Values of formation energy, density and mean nearest-neighbour distance in crystals that contain titanium

For 18 crystals that contain titanium, the table reports the formation energy, density and mean nearest-neighbour distance as calculated with rev-vdW-DF2 in CP2K. The calculations do not produce the mean atomic mass. The formula alone determines it.

```
crystal,structure,formation energy (eV/atom),mean atomic mass (u),density (g/cm³),mean nearest-neighbour distance (Å)
Ti2SnS6,P-3m1,-1.15,45.20,3.7,2.49
TiNbAl6,C2/m,-0.41,37.83,3.9,2.71
TiSeS,P3m1,-1.35,52.97,4.3,2.47
TiB2,P6/mmm,-1.09,23.16,4.5,1.96
TiSn2Se3S3,P3m1,-0.64,68.71,4.8,2.63
Ti3InC,Pm-3m,-0.60,54.09,5.9,2.29
ZrHfTiSe6,R3,-1.29,87.93,6.0,2.62
ZrHfTiSe6,P3m1,-1.32,87.93,6.1,2.65
TiAlRu,Amm2,-0.40,58.64,6.3,2.58
TiMoTe3Se,P3m1,-0.54,100.93,6.4,2.71
Ti2NbN3,Pmmn,-1.75,38.44,6.4,2.12
Ti3Nb2VN6,Amm2,-1.62,38.70,6.6,2.12
TiW2MoSe8,Pmm2,-0.66,95.27,7.4,2.55
ZrHfTi2Ge4,Pmm2,-0.49,82.00,7.6,2.67
TiPdGe,P4/nmm,-0.42,75.64,7.7,2.62
HfTi2NbN4,P2/m,-1.81,52.89,8.5,2.16
TiTaN2,P-6,-1.59,64.21,9.8,2.05
TiTaWN3,Pm,-1.36,75.78,12.4,2.16
```

The formation energy ranges from -1.81 eV/atom for HfTi2NbN4 to -0.40 eV/atom for TiAlRu. In most pairs of crystals, the one with the larger mean nearest-neighbour distance also has the higher formation energy. Compared with Ti3InC, ZrHfTiSe6 (P3m1) has a larger mean nearest-neighbour distance (2.65 Å against 2.29 Å) and still a formation energy that is lower (-1.32 eV/atom against -0.60 eV/atom). A mean formation energy of -1.63 eV/atom holds for the 5 crystals that contain nitrogen, against -0.80 eV/atom for the rest. The mean nearest-neighbour distance hardly differs between ZrHfTiSe6 (P3m1) and TiPdGe, at 2.65 Å and 2.62 Å, while the formation energy differs clearly, at -1.32 eV/atom and -0.42 eV/atom. The calculations leave open whether all of these crystals can be made, and some of them exist only on paper.